Listed below are the maximum zone-centre phonon frequencies without LO shift of 11 crystals of space group Cm, as calculated with MACE-MPA-0+D3(BJ) in MACE 0.3.16. Unlike the other columns, the mean atomic mass was not calculated but taken from the formula.

| crystal | mean atomic mass (u) | max. phonon at Γ, no LO shift (cm⁻¹) |
|---|---|---|
| ScGaO3 | 32.54 | 728.70 |
| CdSn5O6 | 66.83 | 455.28 |
| Mn2CuSbSe4 | 76.38 | 239.81 |
| Mg2SiSnO6 | 29.14 | 844.01 |
| W4Te3Se5 | 126.08 | 276.98 |
| MgZn5O6 | 37.27 | 565.58 |
| LaY2AlO6 | 43.97 | 637.87 |
| ScAlGa2O6 | 30.74 | 736.65 |
| Al6GaP7 | 32.03 | 451.83 |
| GePbAs2 | 107.42 | 244.37 |
| AlIn7N8 | 58.92 | 614.30 |

Sorting by mean atomic mass brings out a trend: the maximum zone-centre phonon frequency without LO shift is mostly lower where the mean atomic mass is higher, even if not in every case. Not every pair follows this. LaY2AlO6 has a higher mean atomic mass than Al6GaP7, 43.97 u against 32.03 u, yet its maximum zone-centre phonon frequency without LO shift is higher: 637.87 cm⁻¹ against 451.83 cm⁻¹. A mean maximum zone-centre phonon frequency without LO shift of 661.35 cm⁻¹ is found for the 6 crystals that contain oxygen, and one of 365.46 cm⁻¹ for all others.